## Debye temperature, longitudinal speed of sound, Poisson's ratio and Young's modulus of crystals that contain indium

The following 11 crystals that contain indium are listed with their Debye temperature, longitudinal speed of sound, Poisson's ratio and Young's modulus, as calculated in MACE with MACE-MPA-0.

| crystal | structure | elastic Debye temperature (K) | longitudinal speed of sound (km/s) | Poisson's ratio | Young's modulus (GPa) |
|---|---|---|---|---|---|
| AlInAg2Se4 | Aem2 | 169.1 | 3.38 | 0.37 | 32.3 |
| Ga3In5Au4 | P-43m | 144.5 | 2.84 | 0.39 | 39.0 |
| AlGa2InBi2As2 | Pm | 190.3 | 3.42 | 0.32 | 48.8 |
| AlIn3Sb2P2 | Cmm2 | 233.7 | 4.20 | 0.32 | 59.0 |
| Al2In6SbAs7 | Amm2 | 230.4 | 4.09 | 0.32 | 59.2 |
| AlGa2InSb4 | Cm | 226.1 | 3.92 | 0.29 | 59.9 |
| In2AsP | Ima2 | 242.7 | 4.33 | 0.32 | 64.2 |
| Al3In2As2P3 | Cm | 345.2 | 5.66 | 0.31 | 89.8 |
| Al5InN6 | P31m | 728.0 | 8.73 | 0.26 | 250.6 |
| Al3InN4 | P-43m | 688.0 | 8.47 | 0.27 | 251.9 |
| AlIn3N4 | R-3m | 528.2 | 6.55 | 0.28 | 252.6 |

In most cases, the higher the Young's modulus, the higher the Debye temperature. The tendency does not hold for AlGa2InSb4 and AlIn3Sb2P2. Although the Young's modulus of AlGa2InSb4 (59.9 GPa) is higher than that of AlIn3Sb2P2 (59.0 GPa), its Debye temperature (226.1 K) is lower than that of AlIn3Sb2P2 (233.7 K). Of the crystals listed, 3 contain nitrogen. Their mean Young's modulus is 251.7 GPa, against 56.5 GPa for the others.